## Calculated band gap, mean nearest-neighbour distance and surface energy of films with (010) faces

The band gap, mean nearest-neighbour distance and surface energy shown here for 6 films with (010) faces come from r2SCAN calculations run in VASP 6.6.1.

```
crystal         crystal structure    film  band gap (eV)  mean nearest-neighbour distance (Å)  surface energy (J/m²)
MgSiN2(010)                Pna2_1   6.5 Å            3.2                                1.767                   2.17
Al2GaAs2P(010)               Imm2  17.8 Å            1.3                                2.392                   0.89
AlGa2As2P(010)               Imm2  11.9 Å            1.3                                2.384                   0.70
TiSi(010)                    Cmmm  10.3 Å            0.0                                2.630                   1.19
HfTa2C3(010)                 Immm   6.7 Å            0.0                                2.187                   1.69
ZrTiN2(010)                  C2/m   7.8 Å            0.0                                2.071                   2.79
```

On the whole, a larger mean nearest-neighbour distance goes along with a lower surface energy in this table. Not every pair fits. The mean nearest-neighbour distance of TiSi(010) is larger than that of AlGa2As2P(010) (2.630 Å against 2.384 Å), and still the surface energy of TiSi(010) is higher (1.19 J/m² against 0.70 J/m²). Among these, ZrTiN2(010) has the highest surface energy (2.79 J/m²) and AlGa2As2P(010) has the lowest surface energy (0.70 J/m²).